## Calculated Poisson's ratio, elastic constant C13 and Young's modulus for crystals that contain zirconium

For 16 crystals that contain zirconium, the table gives the Poisson's ratio, elastic constant C13 and Young's modulus as calculated with PET-MAD-S 1.6+D3(BJ). The calculations were run in UPET 0.3.1.

```json
[
  {"crystal": "ZrSiSe", "structure": "P4/nmm", "Poisson's ratio": 0.213, "C13 (GPa)": 70, "Young's modulus (GPa)": 160},
  {"crystal": "ZrSn3Se8", "structure": "P-3m1", "Poisson's ratio": 0.269, "C13 (GPa)": 14, "Young's modulus (GPa)": 49},
  {"crystal": "ZrHfTi2S8", "structure": "P3m1", "Poisson's ratio": 0.232, "C13 (GPa)": 12, "Young's modulus (GPa)": 66},
  {"crystal": "ZrSiC2", "structure": "R3m", "Poisson's ratio": 0.333, "C13 (GPa)": 97, "Young's modulus (GPa)": 160},
  {"crystal": "ZrHfTiS6", "structure": "R3", "Poisson's ratio": 0.234, "C13 (GPa)": 12, "Young's modulus (GPa)": 65},
  {"crystal": "Zr2HfSe3S3", "structure": "P3m1", "Poisson's ratio": 0.234, "C13 (GPa)": 10, "Young's modulus (GPa)": 58},
  {"crystal": "ZrSn3S8", "structure": "P-3m1", "Poisson's ratio": 0.254, "C13 (GPa)": 13, "Young's modulus (GPa)": 56},
  {"crystal": "Ba2ZrSnO6", "structure": "P4/mmm", "Poisson's ratio": 0.229, "C13 (GPa)": 79, "Young's modulus (GPa)": 255},
  {"crystal": "Zr3Si3N8", "structure": "P-6", "Poisson's ratio": 0.348, "C13 (GPa)": 59, "Young's modulus (GPa)": 102},
  {"crystal": "ZrO2", "structure": "P4_2/nmc", "Poisson's ratio": 0.314, "C13 (GPa)": 56, "Young's modulus (GPa)": 204},
  {"crystal": "ZrSe2", "structure": "CdI2 type", "Poisson's ratio": 0.238, "C13 (GPa)": 11, "Young's modulus (GPa)": 58},
  {"crystal": "ZrPI", "structure": "P3m1", "Poisson's ratio": 0.225, "C13 (GPa)": 8, "Young's modulus (GPa)": 52},
  {"crystal": "Zr4SeS7", "structure": "P3m1", "Poisson's ratio": 0.234, "C13 (GPa)": 11, "Young's modulus (GPa)": 62},
  {"crystal": "ZrHf2Se3S3", "structure": "P3m1", "Poisson's ratio": 0.216, "C13 (GPa)": 9, "Young's modulus (GPa)": 57},
  {"crystal": "Zr3Si3N8", "structure": "R-3m", "Poisson's ratio": 0.345, "C13 (GPa)": 147, "Young's modulus (GPa)": 221},
  {"crystal": "ZrHfSe4", "structure": "P-3m1", "Poisson's ratio": 0.234, "C13 (GPa)": 10, "Young's modulus (GPa)": 51}
]
```

Crystals with a higher elastic constant C13 mostly have a higher Young's modulus as well. This does not hold for ZrSn3Se8 and Zr2HfSe3S3. Although ZrSn3Se8 has a higher elastic constant C13, 14 GPa against 10 GPa, its Young's modulus of 49 GPa is lower than the 58 GPa of Zr2HfSe3S3. On average, the Young's modulus is 161 GPa for the 4 crystals that contain silicon and 86 GPa for the remaining ones. The Young's modulus ranges from 49 GPa for ZrSn3Se8 to 255 GPa for Ba2ZrSnO6.

One limitation is that calculations of this kind can't tell whether all these crystals can be made. Some of them have only been described on paper.